This table lists the mean nearest-neighbour distance and minimum direct gap of 17 crystals of two elements, calculated with PBEsol in the unnamed plane-wave code.

```
crystal              mean nearest-neighbour distance (Å)  minimum direct gap (eV)
MgC2 (rutile)                                       1.55                    2.754
Cu2O (Fd-3m)                                        1.81                    1.088
TiO2 (Pbcn)                                         1.87                    2.721
Ga2O3 (C2/m)                                        1.87                    2.241
Ta2O5 (Cmmm)                                        1.93                    2.778
Al4C3 (R-3m)                                        1.97                    1.932
Li2O (antifluorite)                                 1.98                    5.344
HfO2 (P4_2/nmc)                                     2.06                    4.653
SnO2 (rutile)                                       2.07                    0.919
ZrO2 (P4_2/nmc)                                     2.07                    4.116
In2O3 (C2/m)                                        2.09                    0.934
ZnO (rock salt)                                     2.13                    2.301
HfO2 (fluorite)                                     2.18                    3.688
ZrO2 (fluorite)                                     2.19                    3.763
YN (P6_3/mmc)                                       2.30                    0.861
La2O3 (P-3m1)                                       2.42                    3.859
CdS (R3m)                                           2.52                    1.074
```

Among these, Li2O has the largest minimum direct gap (5.344 eV) and YN has the smallest minimum direct gap (0.861 eV). For this set, the mean nearest-neighbour distance and the minimum direct gap look largely unrelated. HfO2 (P4_2/nmc) and In2O3 nearly match in mean nearest-neighbour distance (2.06 Å and 2.09 Å), while their values of minimum direct gap, 4.653 eV and 0.934 eV, are clearly apart.